Table: elastic constant C13, longitudinal speed of sound, transverse speed of sound and shear modulus, crystals of two elements

The table lists elastic constant C13, longitudinal speed of sound, transverse speed of sound and shear modulus for 13 crystals of two elements, all calculated with PBEsol in the unnamed plane-wave code.

\begin{tabular}{lrrrr}
\hline
crystal & C13 (GPa) & longitudinal speed of sound (km/s) & transverse speed of sound (km/s) & shear modulus (GPa) \\
\hline
In6Rh (P4/mmm) & 55.7 & 2.90 & 0.810 & 5.27 \\
In2S3 (R-3c) & 53.8 & 4.81 & 2.262 & 25.21 \\
Ti6Ta (I4/mmm) & 110.3 & 4.83 & 1.974 & 25.95 \\
AlP (wurtzite) & 46.1 & 7.87 & 4.324 & 43.96 \\
PaSb2 (P4/nmm) & 55.0 & 3.91 & 2.132 & 45.41 \\
AlCu8 (I4/mmm) & 141.0 & 5.27 & 2.574 & 56.36 \\
Nb5Se4 (I4/m) & 82.5 & 5.14 & 2.763 & 59.81 \\
V3Cu2 (I4/mmm) & 134.8 & 6.19 & 3.116 & 73.17 \\
TaGa3 (I4/mmm) & 71.7 & 4.95 & 2.876 & 87.07 \\
Ti4Al3 (P6/mmm) & 61.2 & 7.89 & 4.903 & 97.73 \\
NbC (WC type) & 145.6 & 7.46 & 3.705 & 105.35 \\
TiMo8 (I4/mmm) & 158.5 & 6.47 & 3.418 & 114.85 \\
WN2 (P-6m2) & 213.7 & 7.49 & 4.393 & 240.37 \\
\hline
\end{tabular}

In crystals whose transverse speed of sound is higher, the shear modulus is mostly higher. Compare AlP with TaGa3: AlP has the higher transverse speed of sound (4.324 km/s against 2.876 km/s) but the lower shear modulus (43.96 GPa against 87.07 GPa).

Ti4Al3 and TiMo8 also go against the trend. Ti4Al3 has the higher transverse speed of sound (4.903 km/s against 3.418 km/s), yet its shear modulus is lower (97.73 GPa against 114.85 GPa). For AlP and WN2 the transverse speed of sound is almost equal (4.324 km/s, 4.393 km/s), while the shear modulus is 43.96 GPa for the first and 240.37 GPa for the second. Of all entries, WN2 shows the highest shear modulus (240.37 GPa) and In6Rh the lowest (5.27 GPa).